## Computed electron affinity, ionisation energy and minimum direct gap of films that contain selenium

Calculations with VASP at the r2SCAN level supply the electron affinity, ionisation energy and minimum direct gap of the 11 films that contain selenium assembled in the table. The geometries entering these calculations stem from an earlier relaxation with PBEsol.

| crystal | crystal structure | film | electron affinity (eV) | ionisation energy (eV) | minimum direct gap (eV) |
|---|---|---|---|---|---|
| TeSe5(100) | C2 | 21.1 Å | 5.063 | 5.7 | 0.7 |
| LiAsSe2(110) | C2/m | 10.8 Å | 4.568 | 5.2 | 0.7 |
| Bi2Se2O(100) | P4/nmm | 8.1 Å | 4.416 | 5.4 | 1.2 |
| GeSb2Se4(11-20) | R-3m | 7.6 Å | 4.137 | 5.0 | 0.9 |
| Pb5TeSe4(100) | C2/m | 12.6 Å | 3.843 | 4.7 | 0.9 |
| Ga2HgSe2(010) | C2/m | 3.7 Å | 3.752 | 5.2 | 1.6 |
| SnPbSeS(11-20) | P3m1 | 8.2 Å | 3.682 | 4.6 | 1.3 |
| LiBiTeSe(100) | Pmn2_1 | 4.4 Å | 3.573 | 5.1 | 1.5 |
| Zn6Te5Se(100) | C2 | 19.1 Å | 3.437 | 5.4 | 2.0 |
| Bi2SeO2(101) | I4/mmm | 7.4 Å | 2.779 | 4.9 | 2.2 |
| CaSe(001) | rock salt | 8.8 Å | 2.306 | 5.0 | 2.7 |

On the whole, the electron affinity and the minimum direct gap move in opposite directions: where the electron affinity is larger, the minimum direct gap is usually smaller. One pair that goes against it is Bi2Se2O(100) and Pb5TeSe4(100). Although Bi2Se2O(100) has the larger electron affinity, 4.416 eV compared with 3.843 eV, its minimum direct gap of 1.2 eV is larger than the 0.9 eV of Pb5TeSe4(100).